The table below lists 17 point defects in crystals that contain oxygen with their distance to the site's neighbours and maximum atomic spin moment, all calculated with PBEsol in VASP.

```
crystal    crystal structure                            defect  mean distance to neighbours (Å)  max. spin moment of an atom (μB)
FeBO3                   R-3c        In-doped, cell of 40 atoms                             2.14                               3.9
Al2O3                   R-3c        Er-doped, cell of 40 atoms                             2.17                               2.9
TiVO4                P-42_1m        Nb-doped, cell of 24 atoms                             1.97                               1.2
MgNi4O8                 R-3m                           12.5% N                             1.88                               0.8
TiRuPb2O6               I4/m                           16.7% F                             2.22                               0.7
SbAsO4                     –  N-doped, sheet, cell of 24 atoms                             1.81                               0.5
HfSnO4                Pmn2_1                           12.5% N                             2.14                               0.5
TiSiO4                  P2/c                           12.5% N                             1.89                               0.5
GaInO3                   R32         N-doped, cell of 40 atoms                             1.98                               0.5
Ta2Cd2O7               Fd-3m        Li-doped, cell of 44 atoms                             2.02                               0.5
MgZnO2                 P-4m2        Ag-doped, cell of 32 atoms                             2.18                               0.3
Li3ClO                 Pm-3m        Se-doped, cell of 40 atoms                             2.70                               0.2
Sc2AlGaO6                 R3        Pb-doped, cell of 40 atoms                             2.33                               0.2
La2O3                  P-3m1        Pb-doped, cell of 45 atoms                             2.56                               0.2
Ga2O3                   C2/m                          8.33% Hg                             2.13                               0.2
SiO2                  P3_221                          16.7% Ga                             1.82                               0.2
Si2GeO6                   C2        Al-doped, cell of 36 atoms                             1.75                               0.2
```

The distance to the site's neighbours does not follow the maximum atomic spin moment in any obvious way here.